**Crystals of space group Cm: minimum optical phonon frequency, mean nearest-neighbour distance and maximum zone-centre phonon frequency without LO shift**

The table lists minimum optical phonon frequency, mean nearest-neighbour distance and maximum zone-centre phonon frequency without LO shift for 6 crystals of space group Cm, calculated with MACE-MPA-0+D3(BJ) in MACE. The mean atomic mass is taken from the formula, not computed.

| crystal | mean atomic mass (u) | min. optical phonon at Γ (cm⁻¹) | mean nearest-neighbour distance (Å) | max. phonon at Γ, no LO shift (cm⁻¹) |
|---|---|---|---|---|
| AlB3PN3 | 16.55 | 89.21 | 1.5415 | 1130.31 |
| AlGaO3 | 28.94 | 121.73 | 1.8318 | 768.22 |
| CdGe2SnN4 | 54.05 | −74.68 | 1.9416 | 767.34 |
| Ga4TeSeS2 | 68.70 | 59.68 | 2.4305 | 302.56 |
| HfTi2Pb3O9 | 69.32 | 30.93 | 2.0312 | 798.85 |
| MgZnHgTe3 | 112.18 | 31.30 | 2.7040 | 250.46 |

The mean nearest-neighbour distance is largest for MgZnHgTe3 (2.7040 Å) and smallest for AlB3PN3 (1.5415 Å). In this table, a higher mean atomic mass usually comes with a larger mean nearest-neighbour distance. The tendency fails for HfTi2Pb3O9 compared with Ga4TeSeS2. Its mean atomic mass is higher (69.32 u against 68.70 u), but its mean nearest-neighbour distance is smaller (2.0312 Å against 2.4305 Å). The phonon table gives imaginary frequencies with a minus sign. Their presence means that the structure is not stable in this form.